Results for the ionisation energy, band gap and electron affinity of sheets that contain sulfur

Calculations with vdW-DF-C09 in SIESTA gave the ionisation energy, band gap and electron affinity for 7 sheets that contain sulfur, which are tabulated below. The crystal structures had been relaxed with PBE+D3(BJ) before these calculations.

| crystal | form | ionisation energy (eV) | band gap (eV) | electron affinity (eV) |
|---|---|---|---|---|
| MnReS4 | single layer | 5.939 | 1.0 | 4.94 |
| WMoS4 | 2 layers | 5.384 | 1.2 | 4.16 |
| Zr2Hf3S10 | 2 layers | 6.290 | 1.0 | 5.34 |
| Ga2SeS | 2 layers | 5.686 | 1.8 | 3.90 |
| Al2Cu2Bi2S3Cl8 | single layer | 6.382 | 1.4 | 4.94 |
| In2SeS | 2 layers | 5.774 | 1.2 | 4.53 |
| Mo2SeS3 | single layer | 5.940 | 1.7 | 4.22 |

In general, a larger band gap went together with a smaller electron affinity, although not in every case. The tendency did not hold for Al2Cu2Bi2S3Cl8 compared with WMoS4: with a larger band gap (1.4 eV against 1.2 eV), Al2Cu2Bi2S3Cl8 had a larger electron affinity, 4.94 eV against 4.16 eV. A mean band gap of 1.6 eV was found for the 3 crystals that contain selenium, and one of 1.1 eV for the rest.